Table of minimum direct gaps for crystals that contain arsenic

The following table holds results for 9 crystals that contain arsenic, namely their minimum direct gaps. These were computed with HSE06@PBE in GPAW. Before these calculations, the structures had been relaxed with a different method, PBE. The mean atomic mass in the table is not a result of the calculations. It follows directly from the chemical formula.

```
crystal      structure  mean atomic mass (u)  minimum direct gap (eV)
SrAs2O6          P-31m                  37.1                    5.241
BaCaLuAsO6    P4_2/mmc                  52.3                    4.875
Al4GaAsP4           Cm                  37.6                    2.465
CaZnAsI            R3m                  76.8                    1.829
Al6AsP5             Cm                  32.6                    1.288
Ga4As3P          I-42m                  66.8                    1.212
Al2Ga2SbAs3         Cm                  67.5                    1.196
Al3GaIn2As6         Cm                  69.2                    1.151
In5AsP4            I-4                  77.3                    0.877
```

- As a general tendency, the mean atomic mass and the minimum direct gap move in opposite directions: crystals whose mean atomic mass is higher usually have a smaller minimum direct gap.
- Al6AsP5 and BaCaLuAsO6 are one counterexample. The mean atomic mass of BaCaLuAsO6 (52.3 u) is higher than that of Al6AsP5 (32.6 u), but the minimum direct gap of BaCaLuAsO6 (4.875 eV) is larger than that of Al6AsP5 (1.288 eV).
- The comparison of CaZnAsI with Ga4As3P gives a further exception. Although CaZnAsI reaches a higher mean atomic mass of 76.8 u, compared with 66.8 u for Ga4As3P, its minimum direct gap (1.829 eV) is larger than that of Ga4As3P (1.212 eV).
- The two ends of the minimum direct gap column are SrAs2O6, whose value of 5.241 eV is the largest, and In5AsP4, whose value of 0.877 eV is the smallest.